### Effective electron mass and effective hole mass of crystals that contain phosphorus

The effective electron mass and effective hole mass of 20 crystals that contain phosphorus were calculated with r2SCAN. The program was GPAW 26.7.0. The results are in the table. The structures used here come from an earlier relaxation with PBEsol. The mean atomic mass is not a calculated result. It follows from the formula.

| crystal | structure | electron mass (mₑ) | hole mass (mₑ) | mean atomic mass (u) |
|---|---|---|---|---|
| InP | zinc blende | 0.08 | 0.171 | 72.90 |
| Ga3In3AsP5 | Cm | 0.10 | 0.188 | 65.29 |
| AlGa5As4P2 | P1 | 0.11 | 0.187 | 61.44 |
| Al2Ga2InAs3P2 | Pm | 0.12 | 0.252 | 59.49 |
| GaIn3P4 | R3m | 0.11 | 0.188 | 67.26 |
| Al4GaIn5As6P4 | Pm | 0.10 | 0.217 | 66.26 |
| GaInBP3 | P3m1 | 0.17 | 0.240 | 48.05 |
| AlGaInP3 | P3m1 | 0.16 | 0.275 | 50.74 |
| Li4Zn4As3P | P-43m | 0.29 | 0.190 | 45.42 |
| AlGa2AsP2 | P3m1 | 0.37 | 0.218 | 50.55 |
| Ga4As3P | Pc | 0.08 | 0.154 | 66.83 |
| BaLiGaP2 | I-4m2 | 0.32 | 0.316 | 55.19 |
| Al2AsP | F-43m | 0.32 | 0.307 | 39.96 |
| AlIn2As2P | P3m1 | 0.08 | 0.173 | 72.91 |
| AlGaIn6P8 | Pm | 0.13 | 0.211 | 64.59 |
| AgPN2 | I-42d | 0.44 | 1.302 | 41.71 |
| OsAsP | P2/m | 0.75 | 0.316 | 98.71 |
| Ga5In3P8 | Pm | 0.17 | 0.265 | 58.80 |
| Al5InP6 | P3m1 | 0.34 | 0.403 | 36.30 |
| AlBP2 | P3m1 | 0.28 | 0.412 | 24.93 |

The mean effective electron mass is 0.14 mₑ for the 11 crystals that contain indium. For the others it is 0.33 mₑ. There is a trend. A larger effective electron mass tends to go with a larger effective hole mass. Li4Zn4As3P has a larger effective electron mass than Al2Ga2InAs3P2 (0.29 mₑ against 0.12 mₑ). Yet its effective hole mass is smaller: 0.190 mₑ against 0.252 mₑ.